The table below lists the minimum direct gaps of 8 crystals of space group P3m1, calculated at the vdW-DF-C09 level with SIESTA 5.4.2. Structural relaxation preceded these calculations and was done with PBE. The column of mean atomic masses is derived from the formulas and is not a result of the calculations.

| crystal | minimum direct gap (eV) | mean atomic mass (u) |
|---|---|---|
| AlGaBN3 | 3.3 | 24.9 |
| Si2GeC3 | 3.2 | 27.5 |
| Al2Ga3BN6 | 2.7 | 29.8 |
| Si2SnC3 | 2.7 | 35.2 |
| Al2AsP | 1.9 | 40.0 |
| MgZn3O4 | 1.2 | 35.6 |
| Si2PbC3 | 1.1 | 49.9 |
| AlInBN3 | 0.9 | 32.4 |

In general, a larger minimum direct gap goes along with a lower mean atomic mass in this set. This trend does not hold for every pair, however. Of Al2AsP and AlInBN3, Al2AsP has the larger minimum direct gap (1.9 eV against 0.9 eV), yet its mean atomic mass (40.0 u) is higher than that of AlInBN3 (32.4 u). The series Si2GeC3 3.2 eV, Si2SnC3 2.7 eV, Si2PbC3 1.1 eV shows a minimum direct gap that decreases with every step down the group of the changing element.